### Computed ionisation energy and electron affinity for films that contain aluminium

The following table holds ionisation energy and electron affinity of 18 films that contain aluminium, as computed with PBEsol in the unnamed plane-wave code.

| crystal | crystal structure | film | ionisation energy (eV) | electron affinity (eV) |
|---|---|---|---|---|
| ScAlN2(110) | P4/mmm | 12.9 Å | 3.68 | 2.5 |
| ScAlGaN3(11-20) | P3m1 | 8.1 Å | 4.59 | 2.7 |
| AlGaPN(11-20) | R3m | 6.9 Å | 4.83 | 4.2 |
| AlGaInAs3(10-10) | P6_3mc | 7.1 Å | 4.93 | 4.0 |
| AlInAsP(11-20) | R3m | 16.3 Å | 5.02 | 4.2 |
| Al3Ga2SbAs4(11-20) | R3m | 8.1 Å | 5.07 | 4.2 |
| Al3InN4(11-20) | P3m1 | 4.8 Å | 5.28 | 4.1 |
| AlGa3P2N2(010) | Cm | 8.8 Å | 5.38 | 4.1 |
| AlGaIn2P4(010) | Cm | 6.0 Å | 5.41 | 4.9 |
| Al2In2P3N(11-20) | P3m1 | 5.8 Å | 5.42 | 4.3 |
| AlGa4N5(10-10) | – | 14 Å, Al at the surface | 5.50 | 3.8 |
| AlAgS2(11-20) | P3m1 | 5.2 Å | 5.50 | 4.6 |
| AlN(110) | zinc blende | 9.3 Å | 5.73 | 3.1 |
| AlP(110) | – | 12 Å, P at the surface | 5.74 | 4.6 |
| Al2S3(10-10) | R-3c | 3.5 Å | 6.31 | 3.4 |
| YAlO3(11-20) | R-3c | 5.3 Å | 6.39 | 2.3 |
| TaAlO4(010) | Pbcn | 11.3 Å | 7.09 | 3.7 |
| NbAlO4(010) | Pnc2 | 9.2 Å | 7.31 | 4.5 |

The ionisation energy spans from 3.68 eV for ScAlN2(110) to 7.31 eV for NbAlO4(010). Comparing the electron affinity with the ionisation energy across the table reveals no clear pattern. For the 3 entries that contain oxygen, the mean ionisation energy comes to 6.93 eV. The other entries give 5.23 eV.